## Point defects in crystals that contain palladium: outward shift of the neighbours and maximum shift of a host atom

We report here the outward shift of the neighbours and maximum shift of a host atom of 9 point defects in crystals that contain palladium. Each value comes from a PBEsol calculation run in the unnamed plane-wave code.

| crystal | crystal structure | defect | mean outward shift of neighbours (Å) | max. shift of a host atom (Å) |
|---|---|---|---|---|
| LiMnPd2 | Heusler | Li vacancy, cell of 31 atoms | -0.045 | 0.04 |
| Pd | fcc | Pd vacancy, cell of 26 atoms | -0.041 | 0.04 |
| MnFe2Ni6Pd3 | Pm | Fe-on-Pd antisite (next to 2 Fe, 2 Mn, 6 Ni and 2 Pd), cell of 24 atoms | -0.036 | 0.06 |
| CaNbPd6 | P4/mmm | Pd vacancy (next to 2 Ca, 2 Nb and 8 Pd), cell of 31 atoms | -0.030 | 0.15 |
| PdGe | Pnma | Ge vacancy, cell of 31 atoms | -0.016 | 0.11 |
| Co5Pd | Cm | Co vacancy (site 4 of 5), cell of 35 atoms | -0.009 | 0.09 |
| Sc2Al3Pd3 | P-4m2 | Al-on-Pd antisite (next to 6 Al, 2 Pd and 4 Sc), cell of 32 atoms | 0.015 | 0.12 |
| LuPd3 | Cu3Au type | Lu-on-Pd antisite, cell of 32 atoms | 0.047 | 0.19 |
| PdPt3Si4 | Pm | Pd-on-Si antisite (site 3 of 4), cell of 32 atoms | 0.063 | 0.30 |

When the crystals are compared pairwise, the one with the larger outward shift of the neighbours mostly has the larger maximum shift of a host atom too. An exception is found in the Co vacancy in Co5Pd and the Pd vacancy in CaNbPd6. The outward shift of the neighbours is -0.009 Å for the Co vacancy in Co5Pd and -0.030 Å for the Pd vacancy in CaNbPd6, so the Co vacancy in Co5Pd has the larger outward shift of the neighbours, while its maximum shift of a host atom, 0.09 Å, is smaller than that of the Pd vacancy in CaNbPd6, 0.15 Å.